The table covers 7 crystals of space group P-4m2. Each row gives formation energy and elastic constant C33 as calculated with PET-OMAD-S, using UPET 0.3.1.

| crystal | formation energy (eV/atom) | C33 (GPa) |
|---|---|---|
| SiGe2C | 0.455 | 187.5 |
| GeSiC2 | 0.059 | 337.0 |
| HgCdTe2 | -0.254 | 46.7 |
| AlIn5P6 | -0.256 | 94.3 |
| Ga2PN | -0.293 | 166.0 |
| AlGa3P4 | -0.442 | 119.4 |
| ScAlN2 | -1.513 | 225.5 |

The formation energy ranges from -1.513 eV/atom for ScAlN2 up to 0.455 eV/atom for SiGe2C. I see no clear relation between the formation energy and the elastic constant C33 in this table. The crystals that contain aluminium (3 of them) have a mean formation energy of -0.737 eV/atom, the others one of -0.008 eV/atom.